Overview of band gaps for crystals of four elements

Below are 8 crystals of four elements with their band gaps, as calculated in VASP with mBJ. Before these calculations, all structures were relaxed with PBE. The mean atomic mass is not a calculated result. It follows directly from the formula.

```
crystal	structure	mean atomic mass (u)	band gap (eV)
YAlIn2N4	I-42m	50.19	2.2
Cd4Te2SeS	R3m	101.98	1.2
ScInSi2O7	C2	29.81	5.6
LiMg6InO8	P4/mmm	24.72	3.9
ScAlCu2O4	C2/m	32.88	2.1
ZrSi4GeN8	Pm	27.73	3.3
SrTi2PbO6	P4mm	48.65	2.4
AlGaIn2Se6	Cm	80.02	1.1
```

There is a rough trend that the mean atomic mass is lower where the band gap is larger. The trend breaks for YAlIn2N4 and ScAlCu2O4. YAlIn2N4 has a band gap of 2.2 eV and ScAlCu2O4 one of 2.1 eV, yet the mean atomic mass is 50.19 u for YAlIn2N4 and 32.88 u for ScAlCu2O4, so higher for YAlIn2N4.

Of all crystals in the table, ScInSi2O7 has the largest band gap (5.6 eV) and AlGaIn2Se6 the smallest band gap (1.1 eV). Looking at the 4 crystals that contain oxygen, their band gap averages 3.5 eV. The other crystals average 1.9 eV.